For 15 point defects in crystals that contain indium, we calculated the change in volume per atom, distance to the site's neighbours and substitution energy using r2SCAN+D3(BJ)-ATM as implemented in the unnamed plane-wave code, and the results are collected here.

| crystal | crystal structure | defect | change in volume (%) | mean distance to neighbours (Å) | substitution energy (eV) |
|---|---|---|---|---|---|
| In2S3 | R-3c | Re-doped, cell of 30 atoms | -1.7 | 2.404 | 2.158 |
| Al5In2As4P3 | R3m | Sn-doped, cell of 42 atoms | 1.8 | 2.630 | 2.775 |
| InCuSe2 | I-42d | Rh-doped, cell of 32 atoms | 0.9 | 2.463 | 1.551 |
| Al6InSb7 | R3m | Hg-doped, cell of 56 atoms | -0.3 | 2.763 | 0.893 |
| YAl3In2N6 | P3m1 | C-doped, cell of 48 atoms | 0.5 | 2.233 | 4.301 |
| In4CdP4S | R3m | Ge-doped, cell of 40 atoms | -0.5 | 2.428 | 1.527 |
| MgAlInSe4 | I-4 | Ge-doped, cell of 56 atoms | 0.4 | 2.530 | 2.838 |
| CuInS2 | I-42d | Ta-doped, cell of 32 atoms | -0.6 | 2.388 | 1.021 |
| InSe | R3m | Sn-doped, cell of 28 atoms | 0.8 | 2.781 | 1.552 |
| Ga6In2Sb3As5 | P3m1 | Ge-doped, cell of 48 atoms | -1.2 | 2.520 | 0.093 |
| MgInAg2F7 | Imma | Ti-doped, cell of 44 atoms | -1.1 | 1.953 | -3.408 |
| Ga5InAs6 | P3m1 | Zn-doped, cell of 48 atoms | -0.3 | 2.433 | 0.620 |
| Hf4InN3 | P6_3/mmc | C-doped, cell of 48 atoms | 0.3 | 2.235 | 1.017 |
| ScZnInO4 | R3m | Al-doped, cell of 28 atoms | -3.0 | 2.014 | -2.247 |
| InGaZnO4 | R3m | Ir-doped, cell of 28 atoms | 2.0 | 2.040 | 6.090 |

At the two ends of the change in volume per atom range sit Ir-doped InGaZnO4, with 2.0 %, and Al-doped ScZnInO4, with -3.0 %. Crystals with a higher substitution energy tend to have a larger change in volume per atom as well.

Compare Re-doped In2S3 and Hg-doped Al6InSb7: the substitution energy is higher for Re-doped In2S3 (2.158 eV against 0.893 eV), while the change in volume per atom of Re-doped In2S3 is smaller (-1.7 % against -0.3 %). Ge-doped MgAlInSe4 and Rh-doped InCuSe2 do not follow the tendency either, since Ge-doped MgAlInSe4 has the higher substitution energy (2.838 eV vs. 1.551 eV) while its change in volume per atom is smaller than that of Rh-doped InCuSe2 (0.4 % vs. 0.9 %).

We consider neutral defects only, and their energies assume atoms are exchanged with the pure elements.